**Table of outward shift of the neighbours, defect formation energy and maximum shift of a host atom for gallium vacancies**

The table below holds outward shift of the neighbours, defect formation energy and maximum shift of a host atom for 12 gallium vacancies. All values were calculated with PET-OMat-S using UPET.

\begin{tabular}{lrrrrr}
\hline
crystal & crystal structure & defect & mean outward shift of neighbours (Å) & defect formation energy (eV) & max. shift of a host atom (Å) \\
\hline
Ga3AlN4 & P-43m & Ga vacancy, cell of 31 atoms & 0.193 & 7.2 & 0.193 \\
Ga2O3 & R-3c & Ga vacancy, cell of 39 atoms & 0.183 & 8.6 & 0.270 \\
AlGa2InO6 & R3 & Ga vacancy (site 2 of 2), cell of 39 atoms & 0.176 & 8.7 & 0.219 \\
GaIn2N3 & C2/m & Ga vacancy, +2.25\% biaxial strain in the (10-10) plane, cell of 23 atoms & 0.160 & 4.4 & 0.168 \\
GaAlN2 & Cm & Ga vacancy, −1\% biaxial strain in the (11-20) plane, cell of 31 atoms & 0.104 & 7.4 & 0.134 \\
Ga3AlAs4 & Pm-3m & Ga vacancy, cell of 31 atoms & 0.088 & 0.8 & 0.109 \\
NaGaSe2 & I4/mcm & Ga vacancy, cell of 31 atoms & 0.006 & 4.1 & 0.308 \\
AlGaNi2 & Heusler & Ga vacancy, cell of 31 atoms & -0.012 & 1.8 & 0.041 \\
AlGaInP3 & P3m1 & Ga vacancy (site 1 of 2), cell of 35 atoms & -0.039 & 4.2 & 0.124 \\
ZnGaPS & R3m & Ga vacancy, cell of 27 atoms & -0.083 & 4.4 & 0.117 \\
GaIn2Sb3 & P3m1 & Ga vacancy, cell of 23 atoms & -0.217 & 1.9 & 0.578 \\
Ga3In2Sb5 & R3m & Ga vacancy (site 2 of 3), cell of 29 atoms & -0.256 & 1.9 & 0.614 \\
\hline
\end{tabular}

Crystals with a larger outward shift of the neighbours mostly have a higher defect formation energy as well. Exception: the Ga vacancy in Ga3AlAs4 has the larger outward shift of the neighbours (0.088 Å vs -0.083 Å for the Ga vacancy in ZnGaPS), but its defect formation energy is lower (0.8 eV vs 4.4 eV).

The Ga vacancy in Ga3AlN4 and the Ga vacancy in AlGa2InO6 also go against the trend: the Ga vacancy in Ga3AlN4 has the larger outward shift of the neighbours (0.193 Å vs. 0.176 Å), but its defect formation energy is lower (7.2 eV vs. 8.7 eV). Range of defect formation energy: from 0.8 eV for the Ga vacancy in Ga3AlAs4 to 8.7 eV for the Ga vacancy in AlGa2InO6. Energies are for neutral defects, with atoms taken from or returned to the pure elements.